The mean nearest-neighbour distance, effective hole mass and band gap of 6 crystals of space group P3m1 that contain oxygen were calculated with PBE, using VASP, and are collected in the table.

```
crystal      mean nearest-neighbour distance (Å)  hole mass (mₑ)  band gap (eV)
LaLuY2O6                                   2.305             1.2           3.96
GdLuO3                                     2.263             0.9           3.22
SrLiLaZr3O9                                2.108             1.6           3.35
SrLiLaHf3O9                                2.107             1.6           3.47
ZrTiGeO6                                   2.039             1.0           1.57
MgZn4GeO6                                  2.012             3.1           0.56
```

The largest band gap belongs to LaLuY2O6 (3.96 eV) and the smallest to MgZn4GeO6 (0.56 eV). The mean nearest-neighbour distance and the band gap tend to rise together. Compare GdLuO3 with SrLiLaHf3O9: the mean nearest-neighbour distance is 2.263 Å and 2.107 Å respectively, so GdLuO3 has the larger mean nearest-neighbour distance, yet its band gap is smaller (3.22 eV against 3.47 eV).